The following values of density, mean nearest-neighbour distance and formation energy were calculated for 9 crystals that contain lutetium with LDA, using VASP. The mean atomic mass is not a calculated result but follows from the formula.

```
crystal     structure  mean atomic mass (u)  density (g/cm³)  mean nearest-neighbour distance (Å)  formation energy (eV/atom)
LuScV2O8        I-4m2                 37.48            5.259                                 1.78                       -3.29
Lu2Si3O9     P6_3/mcm                 41.30            5.460                                 1.71                       -3.43
Lu3In2P5         C2/m                 90.94            7.478                                 2.70                       -0.88
Lu2ScGaO6       P-6m2                 56.06            7.672                                 2.01                       -3.49
LaLuAl2O6      P4/mmm                 46.38            7.753                                 1.98                       -3.70
LuNi2B2C       I4/mmm                 54.33            9.011                                 1.82                       -0.56
LuYTa2O8           P2                 62.81            9.068                                 1.96                       -3.70
LuIn3      Cu3Au type                129.86            9.659                                 3.16                       -0.43
LaLu3N4         Pm-3m                 89.98           10.640                                 2.41                       -1.95
```

The mean nearest-neighbour distance and the mean atomic mass generally rise together across the table. The tendency does not hold for LuScV2O8 and Lu2Si3O9. Although LuScV2O8 has the larger mean nearest-neighbour distance, 1.78 Å compared with 1.71 Å, its mean atomic mass of 37.48 u is lower than the 41.30 u of Lu2Si3O9. The largest mean nearest-neighbour distance in the table belongs to LuIn3, at 3.16 Å. The smallest mean nearest-neighbour distance belongs to Lu2Si3O9, at 1.71 Å.